Calculations with VASP 6.6.1 at the G0W0@PBEsol level furnish the minimum direct gaps of the 8 crystals of space group Fm-3m collected in the following table. Structural relaxation had been carried out in advance with PBE. Unlike the other columns, the mean atomic mass is fixed by the formula alone and was not calculated.

```
crystal    mean atomic mass (u)  minimum direct gap (eV)
K2PtBr6                   83.63                      3.1
HfTiPb2O6                 73.68                      2.8
Ba2YBiO6                  66.85                      3.5
Ba2YTaO6                  64.05                      4.9
Ba2HfTiO6                 59.70                      3.9
Ba2YNbO6                  55.25                      4.5
Na2YAuCl6                 54.46                      4.1
Ba2TiSnO6                 53.72                      4.4
```

Of the crystals in the table, Ba2YTaO6 has the largest minimum direct gap, at 4.9 eV, and HfTiPb2O6 the smallest, at 2.8 eV. A higher mean atomic mass tends to go with a smaller minimum direct gap in this table. The tendency does not hold for Ba2YTaO6 and Na2YAuCl6. Although the mean atomic mass of Ba2YTaO6 is higher (64.05 u as against 54.46 u), its minimum direct gap of 4.9 eV is larger than the 4.1 eV of Na2YAuCl6.